HSE06 calculations with the unnamed code were performed for 9 crystals that contain zinc, and the resulting bulk moduli are given in the table. Unlike the other quantities, the mean atomic mass is fixed by the chemical formula and requires no calculation.

| crystal | bulk modulus (GPa) | mean atomic mass (u) |
|---|---|---|
| HfZn3Al2Ga (C2/m) | 83 | 71 |
| HfZn3Al3 (R-3m) | 83 | 65 |
| MgZn7Si4 (P-43m) | 73 | 50 |
| Zn3SiGe2P6 (C2) | 87 | 46 |
| ZrZnN2 (P3m1) | 195 | 46 |
| Zn3Si2GeP6 (C2) | 90 | 43 |
| Zn3GaN4 (P-43m) | 147 | 40 |
| ZnSiP2 (P-4m2) | 93 | 39 |
| MgZnO2 (P3m1) | 135 | 30 |

The highest bulk modulus is found for ZrZnN2 (195 GPa), the lowest for MgZn7Si4 (73 GPa). Crystals with a higher bulk modulus tend to show a lower mean atomic mass. This tendency is not followed by ZrZnN2 and ZnSiP2. Although the bulk modulus of ZrZnN2 is higher (195 GPa against 93 GPa), its mean atomic mass of 46 u is higher than the 39 u of ZnSiP2. Averaged over the 4 crystals that contain silicon, the bulk modulus amounts to 86 GPa. The average over the rest of the table is 129 GPa.